The defect formation energy and gap between filled and empty levels of the 6 point defects in crystals that contain selenium in the following table are calculated values, obtained with r2SCAN+D3(BJ) as implemented in VASP 6.6.1.

```
crystal	crystal structure	defect	defect formation energy (eV)	gap between filled and empty levels (eV)
Mo2SeS3	P-3m1	Se interstitial, cell of 37 atoms	2.162	0.000
Sb6Te4Se4S	Cm	Sb vacancy (site 1 of 4), cell of 29 atoms	1.409	0.000
Bi2TeSe2	R-3m	Bi-on-Se antisite, cell of 35 atoms	1.268	0.000
Bi4Te3Se3	R3m	Te vacancy (site 1 of 3), cell of 29 atoms	1.793	0.296
W2Se3S	P-6m2	Se-on-S antisite, cell of 36 atoms	0.458	0.762
Se	P3_221	O interstitial, cell of 28 atoms	-0.111	1.014
```

There is a general tendency for the defect formation energy to be lower in crystals whose gap between filled and empty levels is larger. The tendency does not hold for every pair. The Te vacancy in Bi4Te3Se3 has the larger gap between filled and empty levels (0.296 eV against 0.000 eV for the Bi-on-Se antisite in Bi2TeSe2), yet its defect formation energy of 1.793 eV is higher than that of the Bi-on-Se antisite in Bi2TeSe2, at 1.268 eV. Taken separately, the 3 crystals that contain tellurium average 0.099 eV in gap between filled and empty levels, and the rest average 0.592 eV.